## Effective electron mass and volume per atom across a set of crystals of space group Amm2

For 10 crystals of space group Amm2 the table gives effective electron mass and volume per atom. The numbers were calculated with rVV10, run in the unnamed code. The mean atomic mass is not a calculated result. It follows directly from the formula.

| crystal | mean atomic mass (u) | electron mass (mₑ) | volume per atom (Å³) |
|---|---|---|---|
| Pb2SeS | 131 | 0.15 | 28.443 |
| Ge2SeS | 64 | 0.26 | 22.941 |
| AlGaBN3 | 25 | 0.34 | 12.323 |
| MgSn3O4 | 56 | 0.34 | 18.477 |
| AlB2PN2 | 18 | 0.42 | 13.328 |
| MgGe3O4 | 38 | 0.45 | 15.212 |
| MgGe2SnO4 | 44 | 0.54 | 16.609 |
| AlBP2 | 25 | 0.55 | 20.531 |
| Sr2ZrHfO6 | 54 | 0.59 | 14.532 |
| Sr3PbO4 | 67 | 0.60 | 17.736 |

Looking at volume per atom, the range runs from 12.323 Å³ for AlGaBN3 up to 28.443 Å³ for Pb2SeS. As the volume per atom goes up, the mean atomic mass mostly goes up with it. Compare AlBP2 and Sr2ZrHfO6. The volume per atom of AlBP2 is larger (20.531 Å³ against 14.532 Å³), but its mean atomic mass is lower (25 u against 54 u).